We calculated the band gaps of 10 crystals of four elements with HSEsol, running the calculations in VASP 6.6.1. The table gathers the results. The structures used here were relaxed beforehand with PBEsol, another method. Unlike the other values, the mean atomic mass is simply worked out from the formula of each crystal.

| crystal | band gap (eV) | mean atomic mass (u) |
|---|---|---|
| ZrHf2TiSe8 (I-42m) | 0.984 | 94 |
| LiAl4Cu3O8 (C2) | 2.774 | 27 |
| ZnCd3SeS3 (R3m) | 2.065 | 72 |
| YAgSO (Pmm2) | 1.597 | 61 |
| K2BiSbF12 (Cmmm) | 5.216 | 40 |
| Ga2In4As3P3 (Cm) | 0.929 | 76 |
| ScIn2BiO6 (P-3m1) | 2.121 | 58 |
| CdHgSeS (P3m1) | 0.711 | 106 |
| Hf2SiPbO8 (I-4m2) | 3.669 | 60 |
| Ba2AgClO2 (R-3m) | 3.949 | 75 |

As a rough rule, crystals with a higher mean atomic mass tend to have a smaller band gap. Not every pair follows this rule. Ba2AgClO2 has a higher mean atomic mass than ScIn2BiO6 (75 u against 58 u), yet its band gap is larger: 3.949 eV against 2.121 eV.